## Crystals of space group R3m: minimum direct gaps

VASP 6.6.1 was used with HSEsol to calculate minimum direct gaps. The calculations cover 9 crystals of space group R3m. The table below gives the results. The structures used here come from a prior relaxation with PBE+D3(BJ). The mean atomic mass is not a calculated result. It follows directly from the chemical formula.

| crystal | mean atomic mass (u) | minimum direct gap (eV) |
|---|---|---|
| Al2TeSe | 65 | 2.0 |
| MoSe2 | 85 | 2.1 |
| Bi3SbS6 | 94 | 0.8 |
| GaInTe2 | 110 | 0.6 |
| Sb2Te2Se | 116 | 0.3 |
| Bi3SbSe6 | 122 | 0.4 |
| BiSbTeSe2 | 123 | 0.6 |
| BiSbTe3 | 143 | 0.3 |
| Bi3SbTe6 | 151 | 0.4 |

The data show an inverse tendency. A larger minimum direct gap generally comes with a lower mean atomic mass. Compare BiSbTeSe2 with Sb2Te2Se. The minimum direct gap is 0.6 eV for BiSbTeSe2 and 0.3 eV for Sb2Te2Se, so it is larger for BiSbTeSe2. The mean atomic mass is 123 u for BiSbTeSe2 and 116 u for Sb2Te2Se, which is higher for BiSbTeSe2. The 6 crystals that contain antimony have a mean minimum direct gap of 0.5 eV. The other crystals have a mean minimum direct gap of 1.6 eV.